Calculated effective electron mass and band gap for crystals that contain nitrogen

We calculated the effective electron mass and band gap of 7 crystals that contain nitrogen with r2SCAN+rVV10 in VASP 6.6.1. The table gives the values. The mean atomic mass was derived from the formula of each crystal rather than calculated.

| crystal | mean atomic mass (u) | electron mass (mₑ) | band gap (eV) |
|---|---|---|---|
| YSc2InN4 (I4/mmm) | 43.71 | 0.4 | 1.02 |
| AlB2SbN2 (Cm) | 33.06 | 0.4 | 0.52 |
| Au4BrN (P-43m) | 146.97 | 0.5 | 1.25 |
| GaB2N3 (Amm2) | 22.23 | 0.6 | 3.76 |
| NaCNO (Cm) | 16.25 | 0.6 | 5.09 |
| B6AsN5 (R32) | 17.48 | 0.7 | 1.89 |
| GaB5N6 (P-62m) | 17.32 | 1.0 | 4.01 |

Across the table, the effective electron mass was generally larger for crystals whose band gap was larger. The tendency did not hold for NaCNO and B6AsN5. Although the band gap of NaCNO was larger (5.09 eV, compared with 1.89 eV), its effective electron mass came out smaller (0.6 mₑ, compared with 0.7 mₑ). Splitting the table gave a mean effective electron mass of 0.7 mₑ for the 4 crystals that contain boron and of 0.5 mₑ for the rest. These calculations did not show whether all of these crystals can be made, and some of them exist only on paper.